Net spin moments per atom across a set of crystals that contain selenium

Using PySCF 2.15.1 with LDA, the net spin moments per atom were calculated for 6 crystals that contain selenium, and the results are gathered in the table. The structures used here come from a prior relaxation with PBEsol. Only the mean atomic mass is not computed here. It is fixed by the formula of each crystal.

| crystal | mean atomic mass (u) | net moment per atom (μB) |
|---|---|---|
| Li2VSe2 (P-4m2) | 44.55 | 0.597 |
| Li2CoSe2 (P-4m2) | 46.15 | 0.548 |
| CrSe (NiAs type) | 65.48 | 1.695 |
| Cr2CuSe4 (spinel) | 69.06 | 0.737 |
| ZnCr4CuSe8 (F-43m) | 69.19 | 0.789 |
| TbSe (rock salt) | 118.95 | 3.193 |

Among these crystals, TbSe has the largest net spin moment per atom at 3.193 μB, while Li2CoSe2 has the smallest at 0.548 μB. The net spin moment per atom and the mean atomic mass tend to rise together, with a larger net spin moment per atom generally accompanied by a higher mean atomic mass. Still, there are departures from the trend, such as Li2VSe2 and Li2CoSe2. Here Li2VSe2 has the larger net spin moment per atom, at 0.597 μB against 0.548 μB, while its mean atomic mass is lower, at 44.55 u against 46.15 u.